The table below lists the density, mean nearest-neighbour distance and minimum optical phonon frequency of 8 crystals that contain palladium. All values were calculated with SevenNet-0 in SevenNet.

```
crystal     structure  density (g/cm³)  mean nearest-neighbour distance (Å)  min. optical phonon at Γ (cm⁻¹)
Mn6PdRuN2      P4/mmm             8.33                                2.065                             −114
Fe3NiPdPt        Amm2            11.15                                2.533                              −64
NiPd3Si8        Pm-3m             5.26                                2.400                              −32
SrCaPd4As4       C2/m             7.08                                2.675                               18
InNiPd         P4/nmm             9.56                                2.625                               31
InCu4Pd         F-43m             9.44                                2.591                               43
NiAgPd4Sn2       Pmmm            10.51                                2.805                               55
NiPdSn2         P-3m1             8.68                                2.653                               93
```

- Of all the crystals in the table, NiPdSn2 has the highest minimum optical phonon frequency, 93 cm⁻¹, and Mn6PdRuN2 has the lowest, −114 cm⁻¹.
- Crystals with a higher minimum optical phonon frequency mostly have a larger mean nearest-neighbour distance as well.
- InCu4Pd and SrCaPd4As4 go against this. With 43 cm⁻¹, InCu4Pd has the higher minimum optical phonon frequency (for SrCaPd4As4 it is 18 cm⁻¹), but the mean nearest-neighbour distance of InCu4Pd, 2.591 Å, is smaller than that of SrCaPd4As4, 2.675 Å.

A quick word on reading this table: a negative phonon frequency here stands for an imaginary frequency. It tells us that the structure is not stable in this form.